Young's modulus, lattice parameter c and volume per atom across crystals of space group Amm2

For 13 crystals of space group Amm2 we calculated the Young's modulus, lattice parameter c and volume per atom with LDA in CP2K 2026.2, and the table collects those values. Keep in mind that the mean atomic mass comes from the formula, not from the calculations.

| crystal | Young's modulus (GPa) | c (Å) | mean atomic mass (u) | volume per atom (Å³) |
|---|---|---|---|---|
| Cd4Te3Se | 41.4 | 12.6662 | 114 | 31.991 |
| AlGaIn2Sb3As | 71.1 | 12.3412 | 96 | 29.223 |
| GaIn3BiAs3 | 59.9 | 12.2987 | 106 | 28.387 |
| GaIn3SbAs3 | 70.9 | 12.1157 | 95 | 27.769 |
| In2IBr | 29.0 | 12.0795 | 109 | 31.475 |
| Al2In2As3P | 91.8 | 11.5503 | 67 | 24.131 |
| Al4SbAs3 | 99.7 | 11.4726 | 57 | 23.781 |
| Ca2InSb | 61.9 | 11.4653 | 79 | 28.143 |
| Ca2CdSb | 69.0 | 11.4444 | 79 | 27.840 |
| Si5GeSn2 | 126.0 | 11.3491 | 56 | 22.792 |
| Ca2AlSb | 69.0 | 11.2682 | 57 | 26.790 |
| Al4As3P | 111.8 | 11.1521 | 45 | 21.719 |
| Al4AsP3 | 120.3 | 10.9559 | 34 | 20.559 |

There's a tendency here in the other direction. Where the Young's modulus is higher, the volume per atom is usually smaller. Not every crystal fits, though. AlGaIn2Sb3As has a Young's modulus of 71.1 GPa against 69.0 GPa for Ca2CdSb, but its volume per atom, at 29.223 Å³, is larger than the 27.840 Å³ of Ca2CdSb. Take the 3 crystals that contain phosphorus. Their mean Young's modulus is 108.0 GPa. For the remaining crystals it's 69.8 GPa. The Young's modulus spans from 29.0 GPa for In2IBr up to 126.0 GPa for Si5GeSn2.

Measured volumes are usually slightly larger than those from LDA, and measured densities slightly lower.